For 10 crystals that contain boron, the volume per atom and effective electron mass were calculated with PBEsol+D3, using SIESTA 5.4.2, and are collected in the table below. Of the listed quantities, the mean atomic mass is the one that does not depend on the calculations, since the formula determines it.

\begin{tabular}{lrrr}
\hline
crystal & volume per atom (Å³) & mean atomic mass (u) & electron mass (mₑ) \\
\hline
GaAg2BTe4 (I-4) & 26.5 & 100.83 & 0.09 \\
GaAg2BTe2Se2 (C2) & 23.8 & 88.68 & 0.11 \\
GaAg2BTeSe3 (P1) & 22.1 & 82.60 & 0.13 \\
AlIn2BN4 (I-4) & 11.1 & 40.43 & 0.22 \\
MgB2I8 (P-3m1) & 37.3 & 96.47 & 0.38 \\
BSbO4 (P6\_422) & 14.6 & 32.76 & 0.39 \\
AlBN2 (P-4m2) & 8.1 & 16.45 & 0.42 \\
MgB2Br8 (P-3m1) & 28.7 & 62.29 & 0.54 \\
MgB2Cl8 (P-3m1) & 23.4 & 29.96 & 0.69 \\
SiBPN4 (R3) & 11.9 & 17.99 & 1.50 \\
\hline
\end{tabular}

The effective electron mass ranges from 0.09 mₑ for GaAg2BTe4 to 1.50 mₑ for SiBPN4. As a tendency, a higher mean atomic mass goes with a smaller effective electron mass. A few crystals may depart from it.

Not every pair follows the tendency. MgB2I8 has the higher mean atomic mass (96.47 u, compared with 82.60 u for GaAg2BTeSe3), yet its effective electron mass is larger (0.38 mₑ, compared with 0.13 mₑ). MgB2Br8 and BSbO4 also go against the tendency. The mean atomic mass of MgB2Br8 is higher, 62.29 u compared with 32.76 u, but its effective electron mass is larger, with 0.54 mₑ against 0.39 mₑ for BSbO4. The effective electron mass drops steadily down the group, as the series MgB2Cl8 0.69 mₑ, MgB2Br8 0.54 mₑ, MgB2I8 0.38 mₑ shows.